**Films with (100) faces: density of states near the Fermi level and work function**

The density of states near the Fermi level and work function shown here for 17 films with (100) faces were not measured but calculated, with r2SCAN+rVV10 as implemented in VASP. Structural relaxation had been carried out separately, with r2SCAN, prior to these calculations.

\begin{tabular}{lrrrr}
\hline
crystal & crystal structure & film & DOS within 0.2 eV of the Fermi level (states/eV per atom) & work function (eV) \\
\hline
LaPd2Sb2(100) & P4/nmm & 9.3 Å & 0.52 & 4.3 \\
HfNiGe2(100) & Pmn2\_1 & 7.8 Å & 0.52 & 4.3 \\
ThSb2(100) & P4/nmm & 10.9 Å & 0.48 & 4.2 \\
CoNi2Si6(100) & I4/mmm & 7.6 Å & 0.24 & 5.0 \\
Cd(100) & I4/mmm & 13.4 Å & 0.33 & 4.0 \\
Nb2Mo3(100) & C2/m & 19.4 Å & 0.61 & 4.1 \\
PdPtSiGe(100) & Pmn2\_1 & 5.4 Å & 0.46 & 4.8 \\
RuC2(100) & Pmmn & 3.8 Å & 0.79 & 4.8 \\
SrPd2Ge2(100) & I4/mmm & 6.6 Å & 0.50 & 3.7 \\
LaPd2Ge2(100) & I4/mmm & 8.7 Å & 0.58 & 4.1 \\
CrP2(100) & C2/m & 10.6 Å & 0.38 & 4.7 \\
TiMoSi2(100) & Pmn2\_1 & 7.9 Å & 0.66 & 4.4 \\
TiSi(100) & Cmmm & 7.2 Å & 0.60 & 4.0 \\
Si2GeSnC2(100) & I-4m2 & 6.9 Å & 0.22 & 4.6 \\
TlAuSe2(100) & I-4m2 & 5.5 Å & 0.71 & 5.1 \\
TiNiGe2(100) & Pmn2\_1 & 7.7 Å & 0.56 & 4.5 \\
GaRu3(100) & I4/mmm & 7.4 Å & 1.36 & 4.9 \\
\hline
\end{tabular}

For these crystals, the density of states near the Fermi level was not a useful guide to the work function, as the two showed no clear relation.